The table lists the formation energy, density and mean nearest-neighbour distance of 6 crystals of space group Pmmm, calculated with r2SCAN in the unnamed code.

| crystal | formation energy (eV/atom) | density (g/cm³) | mean nearest-neighbour distance (Å) |
|---|---|---|---|
| Al3InN4 | -0.8949 | 5.528 | 2.0483 |
| NiAuPd4Sn2 | -0.3333 | 12.020 | 2.7845 |
| ThLaZn4 | -0.3289 | 7.963 | 2.8100 |
| AlCuPd2 | -0.5802 | 9.219 | 2.5607 |
| Li5MoAsPN | -0.5308 | 3.539 | 2.1831 |
| Zr3NbO8 | -3.3847 | 6.333 | 2.1797 |

A larger mean nearest-neighbour distance tends to go with a higher formation energy. Compare AlCuPd2 with Li5MoAsPN: AlCuPd2 has the larger mean nearest-neighbour distance (2.5607 Å versus 2.1831 Å) but the lower formation energy (-0.5802 eV/atom versus -0.5308 eV/atom).